Calculated lattice parameter a, effective hole mass and band gap, crystals of space group P3m1 that contain phosphorus

The lattice parameter a, effective hole mass and band gap given here for 9 crystals of space group P3m1 that contain phosphorus came from SCAN calculations run in VASP 6.6.1.

| crystal | a (Å) | hole mass (mₑ) | band gap (eV) |
|---|---|---|---|
| Mg2PI | 4.028 | 0.451 | 2.536 |
| AlInP2 | 3.999 | 0.329 | 1.752 |
| AlGaInP3 | 3.956 | 0.276 | 1.454 |
| Al2BP3 | 3.646 | 0.355 | 1.345 |
| AlGa2As2P | 3.954 | 0.166 | 1.337 |
| AlInAsP | 4.064 | 0.220 | 1.235 |
| Ga2BP3 | 3.640 | 0.247 | 1.125 |
| GaB2PN2 | 3.012 | 0.370 | 1.041 |
| InB2PN2 | 3.136 | 0.331 | 0.631 |

In most pairs of crystals, the one with the larger band gap also had the larger lattice parameter a. Not every pair followed it. AlGaInP3 had a larger band gap than AlInAsP (1.454 eV against 1.235 eV), but a lattice parameter a of 3.956 Å, which was smaller than the 4.064 Å of AlInAsP.